Calculations with PBE in SIESTA provided the volume per atom and density of the 11 crystals that contain antimony in the table. The column of mean atomic masses follows from the formulas and requires no calculation of the crystals.

| crystal | mean atomic mass (u) | volume per atom (Å³) | density (g/cm³) |
|---|---|---|---|
| Li2CuSb (F-43m) | 49.8 | 16.20 | 5.104 |
| ScGeSbS4 (Cmme) | 52.5 | 22.56 | 3.866 |
| ScNiSb (half-Heusler) | 75.1 | 19.19 | 6.501 |
| SrMg2Sb2 (P-3m1) | 76.0 | 31.03 | 4.064 |
| In4SbAs2P (Amm2) | 95.2 | 30.94 | 5.111 |
| In3Sb2P (P3m1) | 103.2 | 33.48 | 5.117 |
| AlIn2Sb3 (P3m1) | 103.7 | 34.69 | 4.962 |
| InSbTe2Se (Pm) | 114.2 | 31.18 | 6.080 |
| LaAgSb2 (P4/nmm) | 122.6 | 27.12 | 7.506 |
| Hf2Sb (P4/nmm) | 159.6 | 22.34 | 11.862 |
| Hf6BiSb (P-6m2) | 175.2 | 22.39 | 12.994 |

Among the listed crystals, the density is highest for Hf6BiSb (12.994 g/cm³) and lowest for ScGeSbS4 (3.866 g/cm³). Crystals with a higher density tend to have a higher mean atomic mass, although not without exception. An exception is ScNiSb: its density is higher than that of AlIn2Sb3 (6.501 g/cm³ against 4.962 g/cm³), yet its mean atomic mass is lower (75.1 u against 103.7 u). Since density is mean atomic mass over volume per atom, AlIn2Sb3 is less dense than ScNiSb despite its heavier atoms: they take up more room (34.69 Å³ against 19.19 Å³). The density is almost equal for Li2CuSb and In3Sb2P, at 5.104 g/cm³ and 5.117 g/cm³. The mean atomic mass, in contrast, is 49.8 u for Li2CuSb and 103.2 u for In3Sb2P.

The calculations give no information on the synthesizability of all of these crystals. Several exist only as computed structures.